Calculations with r2SCAN+SOC in the unnamed plane-wave code supply the band gap and volume per atom of the 9 crystals that contain gallium shown below.

| crystal | structure | band gap (eV) | volume per atom (Å³) |
|---|---|---|---|
| GaN | rock salt | 1.16 | 9.4 |
| GaAlN2 | P3m1 | 3.39 | 10.9 |
| HfZn3Ga3 | R-3m | 0.00 | 17.7 |
| CaGa2 | P6_3/mmc | 0.00 | 21.0 |
| LaGa2 | P6/mmm | 0.00 | 23.9 |
| GaAlAs2 | P3m1 | 1.10 | 22.8 |
| Al3Ga2InN6 | P3m1 | 1.76 | 11.5 |
| GaAlP2 | P3m1 | 1.79 | 20.4 |
| AlGa3Bi3P | Pmm2 | 0.00 | 28.9 |

In general, a larger volume per atom is accompanied by a smaller band gap, though the relation is not strict. An exception is found in GaAlAs2 and HfZn3Ga3. The volume per atom of GaAlAs2 is larger (22.8 Å³ against 17.7 Å³), but its band gap, at 1.10 eV, is larger than that of HfZn3Ga3, at 0.00 eV. The mean band gap is 2.10 eV for the 3 crystals that contain nitrogen, as against 0.48 eV for the rest of the table. In the series GaAlN2 3.39 eV, GaAlP2 1.79 eV, GaAlAs2 1.10 eV, only one element changes, descending one group of the periodic table, and the band gap decreases at each step.